Lattice parameter b and minimum optical phonon frequency in crystals of space group C222 that contain tungsten

The table lists the lattice parameter b and minimum optical phonon frequency of 10 crystals of space group C222 that contain tungsten. All values were calculated with MACE-MPA-0 in MACE.

| crystal | b (Å) | min. optical phonon at Γ (cm⁻¹) |
|---|---|---|
| Ta4W4SiCN4 | 8.90 | -58.6 |
| Zr2WMoSi8 | 8.87 | 77.8 |
| Ti2WGe6 | 8.56 | 99.2 |
| NbAl6W2 | 8.44 | -66.6 |
| Al4Pt2W3 | 8.37 | -83.3 |
| Ti2Al4W3 | 8.33 | -61.7 |
| Al4Cu2W3 | 8.07 | -99.1 |
| NbW2Si6 | 8.06 | 128.6 |
| Al4Ni2W3 | 8.05 | -83.3 |
| Cr2WSi6 | 7.85 | 158.0 |

Knowing the lattice parameter b of a crystal here says little about its minimum optical phonon frequency. The lattice parameter b of Ta4W4SiCN4 (8.90 Å) is close to that of Zr2WMoSi8 (8.87 Å). The minimum optical phonon frequency is not. It is -58.6 cm⁻¹ for Ta4W4SiCN4 and 77.8 cm⁻¹ for Zr2WMoSi8.

The table lists imaginary frequencies as negative numbers. Any such mode means the structure is not stable as given.